## Calculated maximum shift of a host atom and defect formation energy for point defects in crystals that contain carbon

VASP 6.6.1 was used to calculate the maximum shift of a host atom and defect formation energy of 13 point defects in crystals that contain carbon with PBE, and the results were entered in the table.

| crystal | crystal structure | defect | max. shift of a host atom (Å) | defect formation energy (eV) |
|---|---|---|---|---|
| HfC | rock salt | Hf interstitial, cell of 33 atoms | 0.464 | 10.3 |
| Si3C | P3m1 | Si-on-C antisite (site 1 of 3), cell of 36 atoms | 0.380 | −0.8 |
| Hf5CN4 | I4/m | N interstitial, cell of 31 atoms | 0.305 | 2.8 |
| Si5GeC6 | P3m1 | C-on-Ge antisite, cell of 48 atoms | 0.287 | 2.1 |
| YNi2B2C | I4/mmm | B-on-Ni antisite, cell of 30 atoms | 0.173 | 1.7 |
| W2C | Pbcn | N interstitial, cell of 25 atoms | 0.151 | 1.4 |
| TaVC2 | R-3m | Ta vacancy, cell of 27 atoms | 0.150 | 4.2 |
| GeSn2C | P-4m2 | Sn-on-Ge antisite, cell of 32 atoms | 0.127 | 0.7 |
| VAlC2 | P3m1 | Al-on-V antisite (5-fold site), cell of 32 atoms | 0.087 | 0.9 |
| Ti4C3N | R-3m | N vacancy, cell of 31 atoms | 0.063 | 2.7 |
| ZrNbC2 | R-3m | Nb-on-Zr antisite, cell of 28 atoms | 0.042 | 0.8 |
| W2MoC3 | P-6m2 | C vacancy (next to 3 Mo and 3 W), cell of 23 atoms | 0.027 | 2.6 |
| SiC | zinc blende | C vacancy, cell of 53 atoms | 0.022 | 3.9 |

In these data, the defect formation energy did not follow the maximum shift of a host atom in any recognisable way. No crystal in the table exceeded the Hf interstitial in HfC in defect formation energy, which came to 10.3 eV, and none fell below the Si-on-C antisite in Si3C, at −0.8 eV. Each defect was neutral, and its energy was referred to atoms exchanged with the pure elements.